# Computed elastic constant C33, formation energy, longitudinal speed of sound and Poisson's ratio for a set of crystals that contain gallium

The entries of the following table give the elastic constant C33, formation energy, longitudinal speed of sound and Poisson's ratio of 11 crystals that contain gallium, as computed with PET-OMat-S+D3(BJ) in UPET 0.3.1.

```
crystal               C33 (GPa)  formation energy (eV/atom)  longitudinal speed of sound (km/s)  Poisson's ratio
AlGa4P5 (R3m)            169.98                      -0.441                               6.293           0.2494
GaIn2N3 (I-4m2)          192.19                      -0.194                               5.830           0.3000
Ga4In3P7 (R3m)           148.15                      -0.278                               5.258           0.2779
GaIn2P3 (I-4m2)          101.35                      -0.240                               5.048           0.2833
LiGa2AgS4 (I-42m)         85.20                      -0.840                               4.783           0.3328
Ga4Sb2AsP (P-4m2)         91.39                      -0.168                               4.521           0.2540
AlGaIn2As4 (P-4m2)        87.41                      -0.242                               4.463           0.2915
GaInAs2 (P3m1)           128.83                      -0.195                               4.308           0.2913
Ga4In4Sb4AsP3 (P3m1)     117.18                      -0.138                               4.154           0.2883
Ga5Sb4As (I-4)            81.44                      -0.121                               4.150           0.2559
GaInSb2 (P3m1)            88.43                      -0.035                               3.551           0.2940
```

Among all entries, the highest Poisson's ratio is found for LiGa2AgS4 and the lowest Poisson's ratio for AlGa4P5, with values of 0.3328 and 0.2494 respectively. The Poisson's ratio and the longitudinal speed of sound do not appear to be related in any consistent way for these crystals. For the 5 crystals that contain phosphorus, the Poisson's ratio averages 0.2706. The remaining entries average 0.2943.